### Worked example: mean nearest-neighbour distance and surface energy of films with (110) faces that contain nitrogen

Consider the following 13 films with (110) faces that contain nitrogen. Their mean nearest-neighbour distance and surface energy were calculated using UPET at the PET-OMat-S level, and the results are given in the table.

| crystal | crystal structure | film | mean nearest-neighbour distance (Å) | surface energy (J/m²) |
|---|---|---|---|---|
| V2N(110) | I4_1/amd | 7.0 Å | 1.9124 | 2.7 |
| Nb2Cr2CN(110) | P4mm | 8.6 Å | 2.0262 | 1.6 |
| CrN(110) | rock salt | 7.2 Å | 1.9531 | 1.6 |
| MoN(110) | I4/mmm | 4.0 Å | 1.9593 | 1.5 |
| Nb2VCN2(110) | I4/mmm | 6.5 Å | 2.0905 | 1.0 |
| MgHfN2(110) | I-42d | 5.1 Å | 2.0100 | 1.8 |
| ZrHfCN(110) | P4/mmm | 4.6 Å | 2.1848 | 1.4 |
| VMnN(110) | I4_1md | 5.6 Å | 1.8840 | 2.0 |
| HfTi2CN2(110) | I4/mmm | 4.4 Å | 2.0893 | 1.3 |
| Si2N2O(110) | Cmc2_1 | 4.7 Å | 1.6418 | 1.8 |
| GdYN2(110) | P4/mmm | 4.9 Å | 2.2547 | 0.8 |
| ZrN(110) | rock salt | 9.6 Å | 2.2104 | 2.3 |
| SiN2(110) | Pa-3 | 4.7 Å | 1.5757 | 4.2 |

- The mean nearest-neighbour distance and the surface energy broadly move in opposite directions: the crystals with a larger mean nearest-neighbour distance are, for the most part, those with a lower surface energy.
- This does not hold for every pair. Although the mean nearest-neighbour distance of ZrN(110) (2.2104 Å) is larger than that of MoN(110) (1.9593 Å), the surface energy of ZrN(110) is higher: 2.3 J/m² against 1.5 J/m².
- No crystal in the table exceeds the mean nearest-neighbour distance of GdYN2(110), which is 2.2547 Å, and none falls below that of SiN2(110), which is 1.5757 Å.